Calculated densities of states near the Fermi level of crystals that contain silver

The densities of states near the Fermi level of 7 crystals that contain silver were computed at the r2SCAN+D3(BJ) level with GPAW. The table below gives the results. All structures were taken from prior relaxations with PBEsol. No calculation was needed for the mean atomic mass, which followed from the formula.

```
crystal       structure  mean atomic mass (u)  DOS within 0.2 eV of the Fermi level (states/eV per atom)
CuAgAuBi           P3m1                 144.3                                                       0.35
CuAgAuSn           P3m1                 121.8                                                       0.33
InAg             P4/mmm                 111.3                                                       0.31
Al2Cu2Ag2Au3       P3m1                 109.7                                                       0.26
Cu3Ag3SnBi         Pmm2                 105.2                                                       0.23
Cu3Ag3SnSb         Pmm2                  94.3                                                       0.20
AgHgN             P-6m2                 107.5                                                       0.10
```

A higher density of states near the Fermi level tended to go with a higher mean atomic mass. Cu3Ag3SnBi and AgHgN went against this tendency. Cu3Ag3SnBi had the higher density of states near the Fermi level (0.23 states/eV per atom against 0.10 states/eV per atom), yet its mean atomic mass (105.2 u) was lower than that of AgHgN (107.5 u).

The mean density of states near the Fermi level was 0.31 states/eV per atom for the 3 crystals that contain gold and 0.21 states/eV per atom for all other entries. The highest density of states near the Fermi level in the table belonged to CuAgAuBi (0.35 states/eV per atom), the lowest to AgHgN (0.10 states/eV per atom).